For each of 15 crystals of space group Fm-3m, the table gives mean nearest-neighbour distance, transverse speed of sound and longitudinal speed of sound. These are SevenNet-0 results obtained with SevenNet.

```
crystal    mean nearest-neighbour distance (Å)  transverse speed of sound (km/s)  longitudinal speed of sound (km/s)
CaV2O6                                    1.97                               4.9                               9.087
Ca2TiMnO6                                 2.07                               4.5                               7.918
CaSb2O6                                   2.06                               4.4                               7.610
Sr2TiMnO6                                 2.10                               3.9                               6.741
Ca2TiRuO6                                 2.11                               3.9                               7.596
Ba2NbAlO6                                 2.17                               3.6                               6.490
BaSrHf2O6                                 2.26                               3.6                               6.183
Ba2TaAlO6                                 2.17                               3.3                               5.989
Ba2TiTaO6                                 2.21                               3.3                               5.986
Ba2ZrRuO6                                 2.22                               3.3                               6.190
Ba2ZrTaO6                                 2.24                               3.2                               5.864
Ba2LaPO6                                  2.07                               3.0                               5.905
Ba2HfTaO6                                 2.24                               3.0                               5.499
Mn3W                                      2.53                               1.7                               4.849
Rb2SiF6                                   2.02                               1.6                               2.934
```

The transverse speed of sound of CaV2O6, 4.9 km/s, is the highest in the table. That of Rb2SiF6, 1.6 km/s, is the lowest. The table shows a tendency toward a higher transverse speed of sound in crystals with a higher longitudinal speed of sound. The tendency does not hold for Ba2ZrRuO6 and BaSrHf2O6. Although the longitudinal speed of sound of Ba2ZrRuO6 (6.190 km/s) is higher than that of BaSrHf2O6 (6.183 km/s), its transverse speed of sound (3.3 km/s) is lower than that of BaSrHf2O6 (3.6 km/s). The mean transverse speed of sound is 4.4 km/s among the 4 crystals that contain calcium and 3.0 km/s among the others.